## Overview of mean nearest-neighbour distance and minimum optical phonon frequency in crystals of space group Cm

Here you will find 8 crystals of space group Cm together with their mean nearest-neighbour distance and minimum optical phonon frequency. Every value comes from a MACE-MPA-0 calculation run in MACE 0.3.16.

```json
[
  {"crystal": "Ce2TaPO8", "mean nearest-neighbour distance (Å)": 1.9046, "min. optical phonon at Γ (cm⁻¹)": -471.73},
  {"crystal": "Zn2CdTe2O", "mean nearest-neighbour distance (Å)": 2.2814, "min. optical phonon at Γ (cm⁻¹)": -41.41},
  {"crystal": "In6AsP5", "mean nearest-neighbour distance (Å)": 2.4353, "min. optical phonon at Γ (cm⁻¹)": 40.88},
  {"crystal": "MgSn5O6", "mean nearest-neighbour distance (Å)": 2.1424, "min. optical phonon at Γ (cm⁻¹)": 42.56},
  {"crystal": "Ti3NbO8", "mean nearest-neighbour distance (Å)": 1.8946, "min. optical phonon at Γ (cm⁻¹)": 70.00},
  {"crystal": "Zn5CoO6", "mean nearest-neighbour distance (Å)": 1.9991, "min. optical phonon at Γ (cm⁻¹)": 89.76},
  {"crystal": "Al5As4P", "mean nearest-neighbour distance (Å)": 2.4383, "min. optical phonon at Γ (cm⁻¹)": 93.16},
  {"crystal": "Zr3Ti3CrN7", "mean nearest-neighbour distance (Å)": 2.1265, "min. optical phonon at Γ (cm⁻¹)": 121.14}
]
```

- The minimum optical phonon frequency does not follow the mean nearest-neighbour distance in any obvious pattern within this set.
- At the upper end of the minimum optical phonon frequency range is Zr3Ti3CrN7, with 121.14 cm⁻¹. At the lower end is Ce2TaPO8, with -471.73 cm⁻¹.
- Grouping the rows helps here: the crystals that contain phosphorus, 3 in all, have a mean minimum optical phonon frequency of -112.56 cm⁻¹, and the others have a mean of 56.41 cm⁻¹.
- Similar mean nearest-neighbour distance does not guarantee similar minimum optical phonon frequency: Ce2TaPO8 has 1.9046 Å and -471.73 cm⁻¹, while Ti3NbO8 has 1.8946 Å and 70.00 cm⁻¹.

In the phonon table below, a negative frequency stands for an imaginary one. An imaginary frequency means the structure is not stable in this form.